Table of computed shear modulus and formation energy for crystals that contain indium

Below we give the shear modulus and formation energy for 12 crystals that contain indium, as calculated with MACE-MPA-0+D3(BJ) in MACE 0.3.16. We obtain the mean atomic mass from the chemical formula, not from the calculations.

| crystal | structure | mean atomic mass (u) | shear modulus (GPa) | formation energy (eV/atom) |
|---|---|---|---|---|
| LiInI2Br2 | P2/m | 89.2 | 8 | -1.218 |
| AlGa2In3As3P3 | P31c | 69.0 | 28 | -0.237 |
| Al2GaIn2P5 | Pm | 50.8 | 40 | -0.371 |
| InAlN2 | P3m1 | 42.5 | 76 | -0.699 |
| AlGa3InN5 | P2/m | 42.1 | 116 | -0.316 |
| In8As5P3 | P2 | 86.6 | 24 | -0.184 |
| In2AsP | Ama2 | 83.9 | 24 | -0.182 |
| Y5Sc3In4N12 | I-4m2 | 50.3 | 118 | -1.218 |
| InSb | zinc blende | 118.3 | 17 | -0.040 |
| Ga3InSe2S2 | P3m1 | 68.3 | 23 | -0.619 |
| NaLiIn2Se4 | I-4 | 71.9 | 10 | -0.841 |
| AlIn3Hg2Te8 | C2 | 128.1 | 14 | -0.264 |

The table spans shear modulus values between 8 GPa, for LiInI2Br2, and 118 GPa, for Y5Sc3In4N12. A higher mean atomic mass mostly goes with a lower shear modulus in this set. Compared with NaLiIn2Se4, In8As5P3 has a higher mean atomic mass (86.6 u against 71.9 u), yet a higher shear modulus (24 GPa against 10 GPa), contrary to the trend. The trend also fails for AlIn3Hg2Te8 relative to LiInI2Br2. For AlIn3Hg2Te8 we obtain a mean atomic mass of 128.1 u and a shear modulus of 14 GPa, and for LiInI2Br2 the values are 89.2 u and 8 GPa. Thus AlIn3Hg2Te8 has the higher mean atomic mass but the higher shear modulus. Averaged over the 3 crystals that contain nitrogen, the shear modulus is 103 GPa. The other crystals give a mean of 21 GPa.